A look at band gaps in crystals that contain strontium

For 9 crystals that contain strontium, the band gaps listed here come from calculations with PBE0@PBE, carried out in GPAW. The crystal structures used here had previously been brought to equilibrium with PBE. The mean atomic mass listed in the table is not a result of the calculations. It follows directly from the chemical formula.

| crystal | band gap (eV) | mean atomic mass (u) |
|---|---|---|
| SrMg2Bi2 (P-3m1) | 1.624 | 110.8 |
| Sr2TeO (R-3m) | 2.477 | 79.7 |
| Sr2Pt3O8 (R-3m) | 3.002 | 68.3 |
| Sr2SeO (R-3m) | 3.768 | 67.6 |
| Ba5Sr3Zn4S12 (Pm) | 3.888 | 66.5 |
| Sr2SO (R-3m) | 4.356 | 55.8 |
| BaSrZr2O6 (Amm2) | 5.799 | 50.3 |
| SrZrO3 (Amm2) | 6.014 | 45.4 |
| CsSrF3 (cubic perovskite) | 9.075 | 55.5 |

Broadly speaking, a larger band gap goes hand in hand with a lower mean atomic mass in this table. Not every crystal follows suit. Although CsSrF3 exceeds BaSrZr2O6 in band gap, with 9.075 eV against 5.799 eV, its mean atomic mass of 55.5 u is higher than that of BaSrZr2O6, which is 50.3 u. SrMg2Bi2 has the smallest band gap in the table (1.624 eV), and CsSrF3 the largest (9.075 eV).